**Lattice parameter c and mean nearest-neighbour distance for a set of crystals of space group I-42m that contain arsenic**

For 8 crystals of space group I-42m that contain arsenic, the lattice parameter c and mean nearest-neighbour distance were calculated with PET-OMat-S+D3(BJ) using UPET. The values are given below. The column with the mean atomic mass is derived from the formula, not from the calculated results.

| crystal | c (Å) | mean nearest-neighbour distance (Å) | mean atomic mass (u) |
|---|---|---|---|
| Ga2CdPbAs4 | 12.05 | 2.53 | 95 |
| Ga2CdSnAs4 | 11.79 | 2.52 | 84 |
| Ga4Sb2AsP | 11.71 | 2.47 | 79 |
| Ga2CdGeAs4 | 11.38 | 2.48 | 78 |
| Ga2CdSiAs4 | 11.19 | 2.42 | 72 |
| Al3InAs4 | 11.54 | 2.48 | 62 |
| Al4Sb2AsP | 11.74 | 2.47 | 57 |
| B4Sb2AsP | 9.88 | 2.06 | 49 |

In terms of lattice parameter c, Ga2CdPbAs4 comes out on top with 12.05 Å, and B4Sb2AsP at the bottom with 9.88 Å. Lattice parameter c and mean nearest-neighbour distance follow each other loosely: the crystals with a larger lattice parameter c are mostly those with a larger mean nearest-neighbour distance. Exceptions exist, such as Ga4Sb2AsP compared with Ga2CdGeAs4. The lattice parameter c of Ga4Sb2AsP (11.71 Å) is larger than that of Ga2CdGeAs4 (11.38 Å), but its mean nearest-neighbour distance (2.47 Å) is smaller than 2.48 Å. The 5 crystals that contain gallium have a mean lattice parameter c of 11.62 Å. For the remaining crystals it is 11.05 Å. Replacing one element by heavier members of the same group does not shift the lattice parameter c in one direction all the way, as shown by B4Sb2AsP 9.88 Å, Al4Sb2AsP 11.74 Å, Ga4Sb2AsP 11.71 Å.